# Crystals of space group Pm-3m that contain nitrogen compared by density, density of states near the Fermi level and lattice parameter a

Listed below are 19 crystals of space group Pm-3m that contain nitrogen together with their density, density of states near the Fermi level and lattice parameter a, as calculated in VASP at the PBEsol level. The mean atomic mass is simply read off from the formula of each crystal, not obtained from the calculations.

| crystal | density (g/cm³) | mean atomic mass (u) | DOS within 0.2 eV of the Fermi level (states/eV per atom) | a (Å) |
|---|---|---|---|---|
| Hf3VN4 | 12.3 | 80 | 0.5 | 4.4250 |
| Mn3SnN | 8.9 | 60 | 0.8 | 3.8195 |
| Sc3HfN4 | 6.9 | 46 | 0.1 | 4.4685 |
| ZrV3N4 | 6.6 | 38 | 0.8 | 4.2299 |
| AlSn3N | 6.3 | 79 | 0.5 | 4.7011 |
| Lu3AlN | 9.8 | 113 | 0.4 | 4.5794 |
| CdCo3N | 9.3 | 61 | 1.0 | 3.7873 |
| Mn3AlN | 6.6 | 41 | 0.6 | 3.7235 |
| Mn3GaN | 8.0 | 50 | 0.7 | 3.7256 |
| Mn3PdN | 8.2 | 57 | 0.9 | 3.8601 |
| Ni3NCl3 | 5.4 | 42 | 0.7 | 4.5059 |
| Co3InN | 9.3 | 61 | 0.7 | 3.7917 |
| Hf4BN3 | 13.5 | 96 | 0.3 | 4.5561 |
| Ga3InN4 | 7.6 | 48 | 0.1 | 4.3600 |
| ZrTi3N4 | 6.0 | 36 | 0.4 | 4.3162 |
| Zn3GaN | 6.6 | 56 | 0.5 | 4.1298 |
| Mn3InN | 8.7 | 59 | 0.8 | 3.8246 |
| Zr3TiN4 | 6.9 | 47 | 0.4 | 4.4868 |
| Zr3InN4 | 7.6 | 56 | 0.3 | 4.5977 |

As a general trend, a crystal with a higher mean atomic mass tends to have a higher density too. Compare AlSn3N with Mn3GaN. The mean atomic mass is 79 u for AlSn3N and 50 u for Mn3GaN, so AlSn3N has the higher mean atomic mass, but its density is lower: 6.3 g/cm³ against 8.0 g/cm³. Density is mean atomic mass divided by volume per atom. For AlSn3N the volume per atom is 20.78 Å³, larger than the 10.38 Å³ of Mn3GaN, and this is why AlSn3N ends up less dense even with the heavier atoms. Compare Hf3VN4 and AlSn3N: their mean atomic masses are almost equal, at 80 u and 79 u, whereas their densities differ markedly, at 12.3 g/cm³ and 6.3 g/cm³. Of the crystals in the table, 3 contain hafnium. Their density averages 10.9 g/cm³, against 7.6 g/cm³ for the others. Consider Mn3AlN 6.6 g/cm³, Mn3GaN 8.0 g/cm³, Mn3InN 8.7 g/cm³. Here a single element moves down its group, and with each step the density becomes larger.